Here are 15 crystals that contain sulfur. We calculated their band gaps with HISS, using the unnamed plane-wave code. Before these runs, the structures had already been relaxed, using r2SCAN. One column doesn't come from the calculations: the mean atomic mass. You get that from the formula.

<table>
<tr><th>crystal</th><th>band gap (eV)</th><th>mean atomic mass (u)</th></tr>
<tr><td>InCuSeS (C2)</td><td>0.4</td><td>72</td></tr>
<tr><td>Cu2SiS3 (Cmc2_1)</td><td>2.9</td><td>42</td></tr>
<tr><td>AlAgS2 (P3m1)</td><td>3.4</td><td>50</td></tr>
<tr><td>ZnS (rock salt)</td><td>1.1</td><td>49</td></tr>
<tr><td>Zr2S (CdI2 type)</td><td>0.0</td><td>72</td></tr>
<tr><td>KMg2InS4 (I-42m)</td><td>3.9</td><td>41</td></tr>
<tr><td>CuS (zinc blende)</td><td>0.0</td><td>48</td></tr>
<tr><td>GaInS3 (P6_3/mmc)</td><td>1.4</td><td>56</td></tr>
<tr><td>LiMg2InS4 (I-42m)</td><td>4.3</td><td>37</td></tr>
<tr><td>Sc3S2 (R-3m)</td><td>0.0</td><td>40</td></tr>
<tr><td>ZnS (R3m)</td><td>3.9</td><td>49</td></tr>
<tr><td>CdS (wurtzite)</td><td>2.7</td><td>72</td></tr>
<tr><td>InCuSeS (P1)</td><td>0.7</td><td>72</td></tr>
<tr><td>CoS (NiAs type)</td><td>0.0</td><td>45</td></tr>
<tr><td>ZnS (wurtzite)</td><td>4.0</td><td>49</td></tr>
</table>

The band gap doesn't tell you much about the mean atomic mass here. They aren't related in any clear way.